My calculations with SCAN in GPAW gave the minimum direct gaps of the 12 crystals of two elements shown in the table. All structures were taken from an earlier relaxation with r2SCAN. I added the mean atomic mass for comparison. It is taken from the formula and is not an output of the calculations.

| crystal | structure | minimum direct gap (eV) | mean atomic mass (u) |
|---|---|---|---|
| SiSn | zinc blende | 0.87 | 73.40 |
| SiGe2 | Imm2 | 1.29 | 57.78 |
| Si3Ge | P-4m2 | 0.87 | 39.22 |
| BiBr3 | P6_3/m | 3.09 | 112.17 |
| TiS2 | Pca2_1 | 0.73 | 37.33 |
| InI | Cmcm | 1.69 | 120.86 |
| Au3N | ReO3 type | 1.39 | 151.23 |
| ZnSe | wurtzite | 1.81 | 72.18 |
| Si7C | I-42m | 0.61 | 26.08 |
| MgTe | NiAs type | 2.64 | 75.95 |
| NbN | I4_1md | 0.86 | 53.46 |
| ZnTe | P6_422 | 0.75 | 96.49 |

There is a rough trend in the table. The crystals with a higher mean atomic mass usually also have a larger minimum direct gap. An example that breaks the pattern is ZnTe compared with SiGe2. Its mean atomic mass (96.49 u) is higher than that of SiGe2 (57.78 u), and still its minimum direct gap (0.75 eV) is smaller than the 1.29 eV of SiGe2. For the 4 crystals that contain silicon, I got a mean minimum direct gap of 0.91 eV, compared with 1.62 eV for all other crystals in the table. At the top of the range for minimum direct gap is BiBr3 with 3.09 eV, and at the bottom is Si7C with 0.61 eV.